Results for films with (110) faces: electron affinity and minimum direct gap

Calculated values of electron affinity and minimum direct gap follow for 7 films with (110) faces. Method: PBEsol+D3(BJ). Program: PySCF 2.15.1. Geometry relaxation was done with a different method, PBE, before these calculations.

| crystal | crystal structure | film | electron affinity (eV) | minimum direct gap (eV) |
|---|---|---|---|---|
| CdTe(110) | – | 9 Å, Te at the surface | 3.460 | 1.39 |
| Cd2TeSe(110) | – | 9 Å, Se at the surface | 4.469 | 1.04 |
| KBH4(110) | F-43m | 9.4 Å | 1.151 | 5.34 |
| InAgSe2(110) | I-42d | 6.6 Å | 4.410 | 1.29 |
| InP(110) | zinc blende | 12.6 Å | 4.251 | 0.96 |
| Cd2TeS(110) | – | 9 Å, S at the surface | 4.660 | 0.86 |
| AlSb(110) | zinc blende | 13.2 Å | 4.238 | 1.20 |

The trend is negative. Crystals whose minimum direct gap is larger usually show a smaller electron affinity. Cd2TeSe(110) and InP(110) do not fit. With 1.04 eV against 0.96 eV, Cd2TeSe(110) has the larger minimum direct gap. Its electron affinity, 4.469 eV, is nonetheless larger than that of InP(110), 4.251 eV. The minimum direct gap of KBH4(110) is the largest in the set (5.34 eV). The minimum direct gap of Cd2TeS(110) is the smallest (0.86 eV).